**Distance to the site's neighbours, substitution energy and change in volume per atom across point defects in crystals that contain cobalt**

Below you'll find 13 point defects in crystals that contain cobalt with their distance to the site's neighbours, substitution energy and change in volume per atom. These are calculated values. The method was PET-OMat-S, run in UPET 0.3.1.

```
crystal,crystal structure,defect,mean distance to neighbours (Å),substitution energy (eV),change in volume (%)
Al6CoAg3,P3m1,"Cd-doped, cell of 30 atoms",2.5855,0.40,1.261
Al2CoAg,P4/mmm,"Cu-doped, −3% biaxial strain in the (001) plane, cell of 32 atoms",2.8005,-0.17,-1.206
FeCo,CsCl type,"V-doped, cell of 32 atoms",2.4728,0.00,0.403
CoMo3B3,Cmcm,"Pd-doped, cell of 42 atoms",2.1640,1.39,1.338
AlCo2Ni,I4/mmm,"Pt-doped, cell of 32 atoms",2.5866,-0.37,1.663
FeCoNi,I4mm,"Zn-doped, cell of 27 atoms",2.5429,-0.09,0.475
Fe3Co2Ni,P-3m1,"Pt-doped, cell of 36 atoms",2.5639,-0.25,1.482
Al4CoNi3,Im-3m,"Si-doped, cell of 32 atoms",2.4260,0.29,-0.590
AlCo,P4/mmm,"Zn-doped, −0.5% biaxial strain in the (001) plane, cell of 32 atoms",2.4843,1.07,-0.005
Ga4FeCo3,P4/mmm,"Sn-doped, cell of 32 atoms",2.5729,1.05,1.807
CoNiSi4,P4/mmm,"Ge-doped, −1% biaxial strain in the (001) plane, cell of 24 atoms",2.3628,0.62,0.920
GdCo5,P6/mmm,"Lu-doped, cell of 36 atoms",3.0177,-0.35,-0.607
Fe2CoNi3B6,Amm2,"Cu-doped, cell of 24 atoms",2.1902,1.22,0.721
```

Sorting by substitution energy doesn't bring the change in volume per atom into any clear order. The defects are neutral. Their energies are for atoms exchanged with the pure elements.